The minimum direct gap and volume per atom in this table belong to 7 crystals that contain oxygen and result from calculations with PBE+U+D3(BJ)-ATM in the unnamed code.

\begin{tabular}{lrr}
\hline
crystal & minimum direct gap (eV) & volume per atom (Å³) \\
\hline
ZrGeO4 (P4/nbm) & 3.613 & 10.4 \\
ZrSiO4 (P4/nbm) & 3.488 & 9.8 \\
MgZnO2 (R-3m) & 3.135 & 9.7 \\
ScAlCu2O4 (P-3m1) & 2.945 & 11.5 \\
Ce3ZrO8 (P4/mmm) & 2.301 & 12.8 \\
Ce3HfO8 (P4/mmm) & 2.285 & 12.8 \\
ScInCu2O4 (P-3m1) & 1.818 & 13.4 \\
\hline
\end{tabular}

Of all entries, ZrGeO4 shows the largest minimum direct gap (3.613 eV) and ScInCu2O4 the smallest (1.818 eV). As the minimum direct gap rises, the volume per atom tends to fall.

Compare ZrGeO4 and MgZnO2: the minimum direct gap is 3.613 eV for ZrGeO4 and 3.135 eV for MgZnO2, while the volume per atom is 10.4 Å³ and 9.7 Å³. So ZrGeO4 has the larger minimum direct gap but a larger volume per atom. The mean minimum direct gap is 3.134 eV for the 3 crystals that contain zirconium and 2.546 eV for the rest.